A table of crystals that contain silicon with their volume per atom and density

We consider 13 crystals that contain silicon. Their volume per atom and density, given in the table, are results of PET-OMat-S+D3(BJ) calculations carried out in UPET. The mean atomic mass requires no calculation of the kind described above, since it is fixed by the formula.

```
crystal	volume per atom (Å³)	mean atomic mass (u)	density (g/cm³)
MgZnSiGeO6 (R3)	9.5	28.64	5.02
NaAlSi2O6 (C2/c)	10.2	20.21	3.30
SiGe4SnN8 (R3m)	10.3	39.24	6.35
Si3N4 (P31c)	10.5	20.04	3.18
CrSi2 (P6_422)	11.5	36.06	5.23
Hf3Si3N8 (C2)	11.6	52.27	7.49
ZnInSiN3 (Cc)	11.9	41.72	5.82
CoIrSi2 (P2_1)	11.9	76.83	10.69
HfSiC2 (P3m1)	13.0	57.65	7.38
WSi2 (P6_222)	13.2	80.00	10.07
TiPtSi (half-Heusler)	16.5	90.34	9.08
SiGe5P6 (Cm)	19.3	48.09	4.13
SiSe2 (P3_121)	24.5	62.01	4.20
```

On the whole, crystals with a larger volume per atom also have a higher mean atomic mass. One exception is SiGe5P6. Its volume per atom of 19.3 Å³ exceeds the 11.9 Å³ of CoIrSi2, while its mean atomic mass, at 48.09 u, is lower than that of CoIrSi2, at 76.83 u. Consider, too, Si3N4 and MgZnSiGeO6. Here Si3N4 has the larger volume per atom, 10.5 Å³ against 9.5 Å³, while its mean atomic mass of 20.04 u is lower than that of MgZnSiGeO6 (28.64 u). The volume per atom is largest for SiSe2, which reaches 24.5 Å³, and smallest for MgZnSiGeO6, which has 9.5 Å³.